# Table of sheets that contain titanium: electron affinity, band gap and ionisation energy

With HSE06 in VASP, the electron affinity, band gap and ionisation energy were calculated for 13 sheets that contain titanium. The results are listed in the table. Before these calculations, the structures had been relaxed with PBE.

```json
[
  {"crystal": "TiMoTe2Se2", "electron affinity (eV)": 5.024, "band gap (eV)": 0.4, "ionisation energy (eV)": 5.417},
  {"crystal": "ZrHfTiSe6", "electron affinity (eV)": 4.978, "band gap (eV)": 0.9, "ionisation energy (eV)": 5.874},
  {"crystal": "TiSeS", "electron affinity (eV)": 5.464, "band gap (eV)": 1.1, "ionisation energy (eV)": 6.600},
  {"crystal": "TiS3", "electron affinity (eV)": 4.683, "band gap (eV)": 1.2, "ionisation energy (eV)": 5.834},
  {"crystal": "Hf2TiSe2S4", "electron affinity (eV)": 5.136, "band gap (eV)": 1.2, "ionisation energy (eV)": 6.291},
  {"crystal": "Zr2TiSe2S4", "electron affinity (eV)": 5.144, "band gap (eV)": 1.2, "ionisation energy (eV)": 6.328},
  {"crystal": "Hf2TiSeS5", "electron affinity (eV)": 5.202, "band gap (eV)": 1.2, "ionisation energy (eV)": 6.444},
  {"crystal": "ZrTiSnS6", "electron affinity (eV)": 5.727, "band gap (eV)": 1.3, "ionisation energy (eV)": 7.028},
  {"crystal": "Ti2SeS3", "electron affinity (eV)": 5.551, "band gap (eV)": 1.3, "ionisation energy (eV)": 6.859},
  {"crystal": "TiSe2", "electron affinity (eV)": 5.301, "band gap (eV)": 1.5, "ionisation energy (eV)": 6.779},
  {"crystal": "Zr3TiS8", "electron affinity (eV)": 5.328, "band gap (eV)": 1.5, "ionisation energy (eV)": 6.872},
  {"crystal": "TiCl3", "electron affinity (eV)": 4.344, "band gap (eV)": 2.6, "ionisation energy (eV)": 6.941},
  {"crystal": "TiO2", "electron affinity (eV)": 5.121, "band gap (eV)": 4.2, "ionisation energy (eV)": 9.368}
]
```

Of all entries, the band gap of TiO2 is largest (4.2 eV). That of TiMoTe2Se2 is smallest (0.4 eV). The band gap and the ionisation energy tend to rise together. A larger band gap is mostly found with a higher ionisation energy. Against this tendency, the ionisation energy of TiS3 (5.834 eV) is lower than that of TiSeS (6.600 eV), although TiS3 has a larger band gap (1.2 eV against 1.1 eV). A mean band gap of 1.1 eV is obtained for the 8 crystals that contain selenium. The remaining crystals give 2.2 eV.